**A comparison of crystals that contain indium by density, Poisson's ratio and transverse speed of sound**

For this report I calculated the density, Poisson's ratio and transverse speed of sound of 7 crystals that contain indium with PBEsol, using the unnamed plane-wave code, and the results are collected in the table.

\begin{tabular}{lrrr}
\hline
crystal & density (g/cm³) & Poisson's ratio & transverse speed of sound (km/s) \\
\hline
Ga3In2Sb5 (R3m) & 5.619 & 0.2766 & 2.1 \\
Al2Ga3InAs4N2 (Cm) & 5.211 & 0.2783 & 3.0 \\
Ga3In3Sb2As4 (Cm) & 5.549 & 0.2797 & 2.3 \\
ThInTe (P4/nmm) & 9.235 & 0.2941 & 2.0 \\
In2Co6CN (Fm-3m) & 9.284 & 0.3011 & 3.4 \\
Li2AlInSeS3 (P1) & 3.160 & 0.3122 & 2.4 \\
InCdAgSe3 (Cm) & 5.732 & 0.3758 & 1.6 \\
\hline
\end{tabular}

I found the highest density for In2Co6CN, at 9.284 g/cm³, while the lowest belongs to Li2AlInSeS3, at 3.160 g/cm³. The transverse speed of sound and the density do not seem to be related in any clear way here.